Calculated change in volume per atom, substitution energy and distance to the site's neighbours of selenium-doped crystals that contain sulfur

The following table lists 11 selenium-doped crystals that contain sulfur together with their change in volume per atom, substitution energy and distance to the site's neighbours, values that were obtained from rVV10 calculations carried out in the unnamed plane-wave code.

| crystal | crystal structure | defect | change in volume (%) | substitution energy (eV) | mean distance to neighbours (Å) |
|---|---|---|---|---|---|
| SnS2 | CdI2 type | Se-doped, cell of 27 atoms | -0.8 | 2.02 | 2.600 |
| SiS2 | CdI2 type | Se-doped, cell of 54 atoms | 0.6 | 0.67 | 2.461 |
| TiS2 | CdI2 type | Se-doped, cell of 27 atoms | 0.8 | 0.54 | 2.590 |
| Zn2In2S5 | R3m | Se-doped, cell of 36 atoms | 0.7 | 0.51 | 2.379 |
| Mo4Te5S3 | Cm | Se-doped, cell of 24 atoms | 0.8 | 0.51 | 2.591 |
| NbS2 | P6_3/mmc | Se-doped, cell of 24 atoms | 0.9 | 0.49 | 2.655 |
| WMo3Te4S4 | P3m1 | Se-doped, cell of 48 atoms | 0.5 | 0.40 | 2.601 |
| GeS | Pnma | Se-doped, cell of 32 atoms | 0.9 | 0.38 | 2.611 |
| InSbS | C2/m | Se-doped, cell of 36 atoms | 0.5 | 0.27 | 2.736 |
| InSbTe2S | R3m | Se-doped, cell of 35 atoms | -0.6 | -0.18 | 2.846 |
| Sn2Sb2Te4S | P-3m1 | Se-doped, cell of 36 atoms | -0.9 | -0.28 | 3.121 |

Within this set, Se-doped Sn2Sb2Te4S has the largest distance to the site's neighbours, at 3.121 Å, whereas Se-doped Zn2In2S5 has the smallest distance to the site's neighbours, at 2.379 Å. Broadly speaking, the substitution energy falls as the distance to the site's neighbours rises in this set, so that crystals with a larger distance to the site's neighbours mostly show a lower substitution energy.

An exception can be seen in Se-doped SnS2 compared with Se-doped Zn2In2S5, since Se-doped SnS2 has a larger distance to the site's neighbours (2.600 Å as opposed to 2.379 Å) but a higher substitution energy (2.02 eV as opposed to 0.51 eV). Se-doped SnS2 and Se-doped TiS2 have nearly the same distance to the site's neighbours, 2.600 Å and 2.590 Å, yet their values of substitution energy differ clearly, at 2.02 eV and 0.54 eV. All defects are treated as neutral, with their energies given for the exchange of atoms with the pure elements.